### Change in volume per atom, density of states near the Fermi level and distance to the site's neighbours computed for point defects in crystals that contain tin

This table lists the change in volume per atom, density of states near the Fermi level and distance to the site's neighbours of 12 point defects in crystals that contain tin, calculated with PBE in VASP.

```
crystal     crystal structure    defect  change in volume (%)  DOS within 0.4 eV of the Fermi level (states/eV per atom)  mean distance to neighbours (Å)
SnGeSiC                  P3m1     25% N                   0.9                                                       0.17                           1.8339
Si4Ge2SnC3                 Cm   11.1% B                   1.5                                                       0.18                           1.9657
Si3GeSn2                 P3m1   12.5% P                  -3.2                                                       0.18                           2.3927
SiSn                      R3m     25% P                   6.6                                                       0.20                           2.6322
Si3Ge3Sn2                P3m1  16.7% Al                   0.9                                                       0.13                           2.6372
Cu3Sn2Bi                P-3m1  8.33% As                  -0.8                                                       0.41                           2.6423
AgSnSe2                  R-3m    25% Ti                  -1.9                                                       0.31                           2.6699
WSn3S8                   R-3m  16.7% In                   1.0                                                       0.27                           2.6971
ScCoSn                   Fmmm    25% Ni                   0.3                                                       0.96                           2.7315
Ni4CuAgSn2               R-3m    25% Mn                   3.9                                                       0.64                           2.8737
PtSn                NiAs type    25% Ag                   3.4                                                       0.44                           2.8912
Sn                       Cmce  3.12% Pb                   0.2                                                       0.53                           3.4073
```

Sn with 3.12% Pb shows the largest distance to the site's neighbours in the set, 3.4073 Å, while SnGeSiC with 25% N shows the smallest, 1.8339 Å. The density of states near the Fermi level and the distance to the site's neighbours broadly increase together: where the density of states near the Fermi level is higher, the distance to the site's neighbours is usually larger. One case that departs from this is Si4Ge2SnC3 with 11.1% B, whose density of states near the Fermi level of 0.18 states/eV per atom exceeds the 0.13 states/eV per atom of Si3Ge3Sn2 with 16.7% Al, while its distance to the site's neighbours of 1.9657 Å is smaller than the 2.6372 Å of Si3Ge3Sn2 with 16.7% Al.